# Results for films that contain lanthanum: mean nearest-neighbour distance, work function and surface energy

The following values of mean nearest-neighbour distance, work function and surface energy were obtained from r2SCAN calculations in VASP 6.6.1 for 10 films that contain lanthanum.

| crystal | crystal structure | film | mean nearest-neighbour distance (Å) | work function (eV) | surface energy (J/m²) |
|---|---|---|---|---|---|
| LaBi(001) | rock salt | 16.4 Å | 3.2887 | 3.77 | 0.51 |
| LaAu(010) | Cmcm | 5.7 Å | 3.0827 | 2.64 | 0.77 |
| LaHg2(11-20) | P6/mmm | 12.5 Å | 3.0713 | 3.87 | 0.92 |
| LaSe(110) | rock salt | 8.5 Å | 2.9861 | 2.35 | 0.97 |
| LaAgSb2(100) | P4/nmm | 4.4 Å | 2.9390 | 4.38 | 0.81 |
| LaAu2(10-11) | P6/mmm | 13.5 Å | 2.8837 | 3.23 | 0.80 |
| LaSi(001) | Pnma | 12.0 Å | 2.7790 | 3.15 | 1.14 |
| LaRhSi3(100) | I4mm | 6.4 Å | 2.5299 | 3.89 | 1.22 |
| LaNi2As2(101) | I4/mmm | 11.4 Å | 2.4564 | 4.58 | 1.01 |
| LaNi2Si(11-20) | R-3m | 4.0 Å | 2.4041 | 3.57 | 1.57 |

In most cases, the crystals with a higher surface energy are those with a smaller mean nearest-neighbour distance. The tendency does not hold for every pair. For LaHg2(11-20), the surface energy is higher than for LaAu2(10-11) (0.92 J/m² and 0.80 J/m²), but the mean nearest-neighbour distance is larger (3.0713 Å and 2.8837 Å). For the 3 crystals that contain silicon, the surface energy averages 1.31 J/m². The other crystals average 0.83 J/m².